**Crystals of three elements: transverse speed of sound and shear modulus**

Here are the transverse speed of sound and shear modulus of 9 crystals of three elements, as obtained from AM05 calculations with SIESTA.

```
crystal,transverse speed of sound (km/s),shear modulus (GPa)
Cd3SeS2 (Imm2),1.8,17
Cs4IBr3 (Im-3m),1.4,8
ScAlN2 (R-3m),6.3,166
HfRu2Sn (Heusler),3.1,122
Cu3AgBr4 (P-43m),1.0,5
BaNbO3 (cubic perovskite),3.9,102
TiSF2 (P4/mmm),4.3,51
Cs3KAu4 (Im-3m),1.1,8
LiAlSi (half-Heusler),5.3,56
```

There is a tendency for the shear modulus to be higher where the transverse speed of sound is higher. TiSF2 and HfRu2Sn go against this: the transverse speed of sound of TiSF2 is higher (4.3 km/s against 3.1 km/s), yet its shear modulus is lower (51 GPa against 122 GPa). The shear modulus ranges from 5 GPa for Cu3AgBr4 up to 166 GPa for ScAlN2.